Young's modulus and maximum zone-centre phonon frequency without LO shift of crystals that contain germanium: calculated values

For each of 7 crystals that contain germanium, the Young's modulus and maximum zone-centre phonon frequency without LO shift were calculated with PET-OMat-S using UPET and are given in the table below.

| crystal | Young's modulus (GPa) | max. phonon at Γ, no LO shift (cm⁻¹) |
|---|---|---|
| Nb3Ru3Si2GeSn (Pm) | 147.2 | 432.8 |
| TaGe2B (P3m1) | 93.7 | 496.3 |
| HfCo6SiGe5 (P6mm) | 247.1 | 401.3 |
| IrRuSiGe (Pmn2_1) | 236.0 | 383.8 |
| ZrSi5Ge2C4 (Pmm2) | 106.2 | 712.8 |
| ZrNiSiGe (Pmn2_1) | 88.8 | 343.6 |
| Co6SiGe2 (P-6) | 220.3 | 373.8 |

Of all entries, ZrSi5Ge2C4 has the highest maximum zone-centre phonon frequency without LO shift (712.8 cm⁻¹). The lowest belongs to ZrNiSiGe (343.6 cm⁻¹). Sorting by Young's modulus gives no clear ordering of the maximum zone-centre phonon frequency without LO shift.